**Crystals of space group P-6m2: density of states near the Fermi level and Fermi velocity**

For 10 crystals of space group P-6m2, the density of states near the Fermi level and Fermi velocity were calculated with PBEsol in GPAW and collected in the table below. The mean atomic mass listed for each crystal followed from its formula and was not computed.

| crystal | DOS within 0.2 eV of the Fermi level (states/eV per atom) | mean atomic mass (u) | mean Fermi velocity (×10⁵ m/s) |
|---|---|---|---|
| TaPbSe2 | 0.4 | 137 | 5.0 |
| TlBiS2 | 0.3 | 119 | 3.6 |
| Co2AsI | 0.8 | 80 | 2.9 |
| TiNbN2 | 0.5 | 42 | 3.7 |
| TiTaC2 | 0.3 | 63 | 6.0 |
| Ni2SbBr | 0.5 | 80 | 4.4 |
| Sc2V | 1.1 | 47 | 2.5 |
| Ni2AsBr | 0.7 | 68 | 3.3 |
| Ni2PBr | 0.9 | 57 | 2.7 |
| CuAu2Sn | 0.3 | 144 | 9.4 |

A higher Fermi velocity mostly went together with a lower density of states near the Fermi level. The tendency did not hold for TaPbSe2 and TlBiS2. With a higher Fermi velocity (5.0 ×10⁵ m/s against 3.6 ×10⁵ m/s), TaPbSe2 nevertheless had the higher density of states near the Fermi level of the two (0.4 states/eV per atom against 0.3 states/eV per atom). CuAu2Sn showed the highest Fermi velocity in the table (9.4 ×10⁵ m/s), while the lowest Fermi velocity, 2.5 ×10⁵ m/s, was found for Sc2V.